This brief records the electron affinity and minimum direct gap calculated for 10 films with (100) faces that contain phosphorus. All values came from LDA calculations run in VASP 6.6.1.

| crystal | crystal structure | film | electron affinity (eV) | minimum direct gap (eV) |
|---|---|---|---|---|
| Al3AsP2(100) | Imm2 | 5.8 Å | 5.361 | 0.50 |
| Ga3SbAsP(100) | Imm2 | 10.1 Å | 4.452 | 0.50 |
| In5SbAs2P2(100) | I-4m2 | 8.6 Å | 4.246 | 0.67 |
| In3AsP2(100) | Imm2 | 8.3 Å | 4.188 | 1.09 |
| GaIn2P3(100) | Imm2 | 8.0 Å | 4.256 | 1.27 |
| GaAlP2(100) | P-4m2 | 17.3 Å | 4.705 | 1.44 |
| Al3As2P(100) | I-4m2 | 7.9 Å | 4.541 | 1.54 |
| Ga3AsP2(100) | I-4m2 | 3.9 Å | 3.813 | 1.65 |
| Al2Ga2InP5(100) | Imm2 | 3.9 Å | 4.024 | 1.72 |
| B3PN2(100) | Imm2 | 8.3 Å | 4.640 | 1.76 |

For the 6 entries that contain arsenic, the mean minimum direct gap came to 0.99 eV. For the others it came to 1.55 eV. Sorting by the minimum direct gap did not bring the electron affinity into any clear order here.